# Selected crystals that contain boron: calculated volume per atom and formation energy

The 9 crystals that contain boron below are listed with their volume per atom and formation energy, computed by r2SCAN+D3(BJ) in VASP.

```
crystal,structure,volume per atom (Å³),formation energy (eV/atom)
ScB5N6,P-62m,9.46,-1.13
B6PN5,Amm2,10.04,-0.90
ScB7N8,Imm2,9.68,-0.82
B6SbN7,Fmm2,10.11,-0.73
B2PN,Pmc2_1,8.59,-0.47
B4AsPN2,P1,10.09,-0.29
InBP2,P-4m2,17.59,-0.03
AlB3As4,C2/m,15.65,0.01
AlB7As8,Fmm2,19.28,0.39
```

- AlB7As8 has the largest volume per atom in the table, 19.28 Å³. The smallest is that of B2PN, 8.59 Å³.
- The table shows a broad positive relation between volume per atom and formation energy: a larger volume per atom usually accompanies a higher formation energy.
- A deviation: B6PN5 has volume per atom 10.04 Å³ and formation energy -0.90 eV/atom, while B2PN has volume per atom 8.59 Å³ and formation energy -0.47 eV/atom. Although the volume per atom of B6PN5 is larger, its formation energy is lower.
- Similar volume per atom does not imply similar formation energy: B6PN5 and B4AsPN2 have values of volume per atom of 10.04 Å³ and 10.09 Å³, yet values of formation energy of -0.90 eV/atom and -0.29 eV/atom.
- The 6 crystals that contain nitrogen have a mean volume per atom of 9.66 Å³, the remaining ones 17.51 Å³.